Each of the 12 point defects in crystals that contain tellurium in the table has been treated with PBEsol in GPAW 26.7.0, and the gap between filled and empty levels, outward shift of the neighbours and maximum shift of a host atom given there are the results of these calculations.

```
crystal      crystal structure                                             defect  gap between filled and empty levels (eV)  mean outward shift of neighbours (Å)  max. shift of a host atom (Å)
Zn3Cd3Te5Se               P3m1         Te vacancy (site 4 of 5), cell of 35 atoms                                       0.4                                 -0.69                           0.86
GeTe                       R3m                Te-on-Ge antisite, cell of 32 atoms                                       0.0                                  0.12                           0.21
ScBiSb2Te6                   –  Te vacancy (site 3 of 6), sheet, cell of 19 atoms                                       0.3                                 -0.06                           0.69
InBi2SbTe6                   –  Bi vacancy (site 1 of 2), sheet, cell of 19 atoms                                       0.0                                  0.01                           2.00
ZnCd5Te6                  P31m         Te vacancy (site 1 of 3), cell of 35 atoms                                       1.1                                 -0.32                           1.20
Sr2Li2TeC               Pmn2_1        Li vacancy (11-fold site), cell of 23 atoms                                       0.0                                  0.21                           0.24
Ge2TeS                      Pm                 Ge-on-S antisite, cell of 32 atoms                                       0.0                                 -0.09                           0.33
Ga6Te2Se3S                   –  Se vacancy (site 2 of 2), sheet, cell of 35 atoms                                       0.8                                 -0.26                           0.31
Ge5Te3S2                    Cm         Te vacancy (site 1 of 3), cell of 29 atoms                                       0.1                                 -0.30                           0.91
Ge3PbTe4                    Cm  Ge-on-Te antisite (site 3 of 3), cell of 24 atoms                                       0.0                                 -0.23                           0.30
LiInTe2                   P3m1                In-on-Li antisite, cell of 36 atoms                                       0.0                                  0.10                           0.14
Zn2HgTe2Se                P3m1                Zn-on-Hg antisite, cell of 24 atoms                                       0.0                                 -0.16                           0.19
```

Broadly speaking, outward shift of the neighbours and gap between filled and empty levels move in opposite directions: the crystals whose outward shift of the neighbours is larger mostly show a smaller gap between filled and empty levels. The tendency is not without exceptions. Thus the Te vacancy in ScBiSb2Te6 has a larger outward shift of the neighbours than the Ge-on-Te antisite in Ge3PbTe4 (-0.06 Å against -0.23 Å), yet its gap between filled and empty levels is larger: 0.3 eV compared with 0.0 eV. Averaged over the 3 crystals that contain zinc, the outward shift of the neighbours is -0.39 Å, whereas the others average -0.06 Å. Within this set, the Li vacancy in Sr2Li2TeC shows the largest outward shift of the neighbours and the Te vacancy in Zn3Cd3Te5Se the smallest.